Using Quantum ESPRESSO 7.5 and PBE, we obtained the mean nearest-neighbour distance, band gap, surface energy and ionisation energy of 8 films that contain boron, listed in the table that follows.

```
crystal        crystal structure    film  mean nearest-neighbour distance (Å)  band gap (eV)  surface energy (J/m²)  ionisation energy (eV)
B2PN(11-20)                 P3m1   8.7 Å                                 1.63           0.86                   -0.2                     4.7
InBP2(11-20)                 R3m   7.4 Å                                 2.10           0.60                    0.1                     5.0
AlBAs2(11-20)                R3m   7.4 Å                                 2.17           0.72                    0.5                     5.1
AlBN2(11-20)                P3m1   8.6 Å                                 1.60           2.68                    0.8                     5.1
LiBC5(010)                  Amm2  11.5 Å                                 1.53           0.28                    3.2                     5.2
BP(110)              zinc blende   8.0 Å                                 1.93           0.56                    2.0                     5.7
LiGeBO4(100)                 I-4   9.1 Å                                 1.58           3.31                    1.4                     7.2
NbBO4(110)              I4_1/amd   4.4 Å                                 1.59           2.47                    1.2                     7.8
```

The ionisation energy is highest for NbBO4(110) (7.8 eV) and lowest for B2PN(11-20) (4.7 eV). The surface energy and the ionisation energy largely go together in this set: a higher surface energy usually comes with a higher ionisation energy. One departure concerns LiBC5(010) and NbBO4(110). With 3.2 J/m², LiBC5(010) has a higher surface energy than NbBO4(110) with 1.2 J/m², but its ionisation energy is lower: 5.2 eV compared with 7.8 eV.